### Crystals of space group P-3m1: volume per atom, formation energy, maximum zone-centre phonon frequency without LO shift and minimum optical phonon frequency

The table covers 18 crystals of space group P-3m1. For each one it lists the volume per atom, formation energy, maximum zone-centre phonon frequency without LO shift and minimum optical phonon frequency, as calculated in UPET with PET-OMat-S.

```
crystal     volume per atom (Å³)  formation energy (eV/atom)  max. phonon at Γ, no LO shift (cm⁻¹)  min. optical phonon at Γ (cm⁻¹)
BaMg2P2                    25.46                     -0.9417                                 295.5                            97.97
HfRu2N3                    10.30                     -0.2630                                 600.4                          -137.45
ZrTi2N3                    10.47                     -1.7509                                 552.6                           144.83
CrWN2                       9.35                     -0.4092                                 608.1                          -127.64
NaLiHg2Te2                 28.11                     -0.3579                                 137.5                           -82.59
InPdSn2                    24.91                     -0.2608                                 176.0                            44.94
AlGa2Co2                   13.76                     -0.3215                                 365.4                           146.90
NbCrRu4N6                   9.75                      0.2016                                 583.7                          -206.74
MnTl2CoI6                  37.91                     -0.4845                                 149.6                           -31.70
Ta4V6GaSi                  14.98                     -0.2551                                 404.5                            86.84
Ti2VCN2                     9.50                     -1.2419                                 661.7                           151.82
Sn2PbTe3                   33.75                     -0.3338                                 127.7                           -26.79
ZrTi2WN4                   10.60                     -1.1570                                 569.1                            91.40
Cr5NiTe6                   22.20                     -0.0662                                 197.2                            37.82
ZnNiGe2                    16.26                     -0.1168                                 262.5                            90.55
Ni3PdSi2                   11.85                     -0.5010                                 382.9                           118.74
TiMoSe2                    16.93                     -0.5121                                 238.8                           142.34
Al3Ni2                     13.80                     -0.6130                                 376.4                           193.06
```

Of all the crystals listed, Ti2VCN2 has the highest maximum zone-centre phonon frequency without LO shift (661.7 cm⁻¹) and Sn2PbTe3 the lowest (127.7 cm⁻¹). Here maximum zone-centre phonon frequency without LO shift and volume per atom tend to go in opposite directions: where the maximum zone-centre phonon frequency without LO shift is higher, the volume per atom is mostly smaller. A counterexample is BaMg2P2, which has a higher maximum zone-centre phonon frequency without LO shift than Cr5NiTe6 (295.5 cm⁻¹ against 197.2 cm⁻¹) and still a volume per atom that is larger (25.46 Å³ against 22.20 Å³). Ta4V6GaSi and AlGa2Co2 likewise do not follow the tendency. With 404.5 cm⁻¹, Ta4V6GaSi has the higher maximum zone-centre phonon frequency without LO shift (compared with 365.4 cm⁻¹ for AlGa2Co2), but the volume per atom of Ta4V6GaSi is larger, 14.98 Å³ as opposed to 13.76 Å³. Averaged over the 6 crystals that contain nitrogen, the maximum zone-centre phonon frequency without LO shift is 595.9 cm⁻¹, compared with 259.5 cm⁻¹ for the remaining ones. In the table of phonon frequencies, a negative value stands for an imaginary frequency. An imaginary frequency tells us that the structure is not stable in this form.